## Density of states near the Fermi level and work function of films that contain cobalt

The table lists 8 films that contain cobalt together with their density of states near the Fermi level and work function, as calculated with RPBE in GPAW 26.7.0. For the geometry, we relied on structures relaxed earlier with PBE.

| crystal | crystal structure | film | DOS within 0.2 eV of the Fermi level (states/eV per atom) | work function (eV) |
|---|---|---|---|---|
| Co2Cu(001) | C2/m | 11.3 Å | 0.949 | 4.314 |
| CoRh(11-20) | WC type | 4.0 Å | 1.323 | 4.264 |
| NbCo3(0001) | P6_3/mmc | 4.1 Å | 1.936 | 4.516 |
| GaCoCuAs(010) | Pmn2_1 | 5.8 Å | 0.751 | 4.323 |
| FeCoPt(0001) | – | 12 Å, Pt at the surface | 0.768 | 4.930 |
| TiCoSi(100) | Pnma | 12.2 Å | 0.932 | 4.698 |
| VCo2Sn(110) | Heusler | 6.4 Å | 1.147 | 4.337 |
| FeCo2(0001) | – | 12 Å, Co at the surface | 1.240 | 4.773 |

At the top end of the density of states near the Fermi level column is NbCo3(0001) (1.936 states/eV per atom), and at the bottom end is GaCoCuAs(010) (0.751 states/eV per atom). Across these crystals, the density of states near the Fermi level does not follow the work function in any obvious direction.